### Computed distance to the site's neighbours and substitution energy for point defects in crystals that contain arsenic

Calculations with PBEsol in VASP gave the distance to the site's neighbours and substitution energy of 15 point defects in crystals that contain arsenic, which are listed in the table.

| crystal | crystal structure | defect | mean distance to neighbours (Å) | substitution energy (eV) |
|---|---|---|---|---|
| Ga4AsN3 | P-43m | Sn-doped, cell of 32 atoms | 2.2178 | 0.8 |
| Ni4As3Se5 | R3 | Al-doped, cell of 24 atoms | 2.5414 | 0.0 |
| Al5GaSb2As4 | Cm | Si-doped, cell of 24 atoms | 2.4545 | 1.6 |
| Al4Sb3As | P-43m | Ge-doped, cell of 32 atoms | 2.4625 | 0.7 |
| AlIn4Sb4As | R3m | Hg-doped, cell of 30 atoms | 2.7595 | 0.6 |
| Cu3AsSe4 | I-42m | Mg-doped, cell of 32 atoms | 2.5510 | -1.5 |
| Al4SbAs2P | R3m | Si-doped, cell of 32 atoms | 2.4214 | 0.5 |
| Ga3SbAsP | P3m1 | Si-doped, cell of 24 atoms | 2.3738 | 0.2 |
| Al2Ga2InAs5 | R3m | S-doped, cell of 30 atoms | 2.5290 | 0.3 |
| BaMn2As2 | I4/mmm | Y-doped, cell of 25 atoms | 3.6072 | 1.2 |
| BaCu2As2 | I4/mmm | Sb-doped, cell of 25 atoms | 2.6337 | 0.3 |
| AlIn3As2P2 | Cmm2 | S-doped, cell of 32 atoms | 2.5874 | 0.1 |
| Al2AsP | P-4m2 | Ge-doped, cell of 32 atoms | 2.4470 | 2.1 |
| Mg4AsCl5 | P-62m | Br-doped, cell of 30 atoms | 2.6027 | 0.5 |
| Ga3AsPN | P3m1 | Sn-doped, cell of 24 atoms | 2.5538 | 1.4 |

Across the table, the distance to the site's neighbours ranged from 2.2178 Å for Sn-doped Ga4AsN3 to 3.6072 Å for Y-doped BaMn2As2. In this set, the substitution energy did not follow the distance to the site's neighbours in any clear way. The distance to the site's neighbours hardly differed between Al-doped Ni4As3Se5 (2.5414 Å) and Mg-doped Cu3AsSe4 (2.5510 Å), while the substitution energy did: 0.0 eV against -1.5 eV.

Only neutral defects were considered, and the pure elements served as the reservoirs for exchanged atoms.